## Table of volume per atom and density for crystals that contain germanium

This entry collects volume per atom and density for 15 crystals that contain germanium. The values come from PBE calculations carried out in VASP 6.6.1. No calculation is needed for the mean atomic mass, which is determined by the formula.

| crystal | structure | mean atomic mass (u) | volume per atom (Å³) | density (g/cm³) |
|---|---|---|---|---|
| Ti3MoGe8 | C222 | 68.38 | 15.98 | 7.1 |
| GeSn2 | fluorite | 103.35 | 28.66 | 6.0 |
| SiGe2N | P-6m2 | 46.84 | 14.50 | 5.4 |
| SiGe5 | I4/mmm | 65.21 | 23.46 | 4.6 |
| PdGe6 | P-3m1 | 77.46 | 23.02 | 5.6 |
| CaGe4N | P6/mmm | 57.43 | 18.89 | 5.0 |
| ZrPd3Ge2 | P-4m2 | 92.62 | 18.31 | 8.4 |
| Ge3As2 | R-3c | 73.55 | 22.94 | 5.3 |
| TaPd2Ge3 | P4/mmm | 101.95 | 16.37 | 10.3 |
| Ga2Ge2Se3 | P3m1 | 74.52 | 25.99 | 4.8 |
| Ge4I | R-3m | 83.48 | 31.57 | 4.4 |
| TiPd2Ge4 | P-62m | 78.75 | 32.12 | 4.1 |
| GeS | zinc blende | 52.34 | 28.20 | 3.1 |
| LuSi2Ge3 | R32 | 74.84 | 20.94 | 5.9 |
| CaGe4N | P-6m2 | 57.43 | 19.15 | 5.0 |

The density and the volume per atom tend to move in opposite directions across the table. The tendency does not hold for GeSn2 and CaGe4N (P6/mmm). Although GeSn2 has a larger volume per atom (28.66 Å³, against 18.89 Å³ for CaGe4N (P6/mmm)), its density of 6.0 g/cm³ is higher than the 5.0 g/cm³ of CaGe4N (P6/mmm). Heavier atoms on average, 103.35 u against 57.43 u, explain why GeSn2 is denser than CaGe4N (P6/mmm) although its volume per atom is larger. Density being mean atomic mass divided by volume per atom, the mass wins out here. Comparing PdGe6 with CaGe4N (P-6m2) gives a further exception. Although the volume per atom is larger for PdGe6 (23.02 Å³) than for CaGe4N (P-6m2) (19.15 Å³), the density of PdGe6 (5.6 g/cm³) is higher than that of CaGe4N (P-6m2) (5.0 g/cm³). The higher density of PdGe6 compared with CaGe4N (P-6m2), despite its larger volume per atom, comes from its heavier atoms: the mean atomic mass is 77.46 u for PdGe6 and 57.43 u for CaGe4N (P-6m2). As density is mean atomic mass over volume per atom, this accounts for the difference.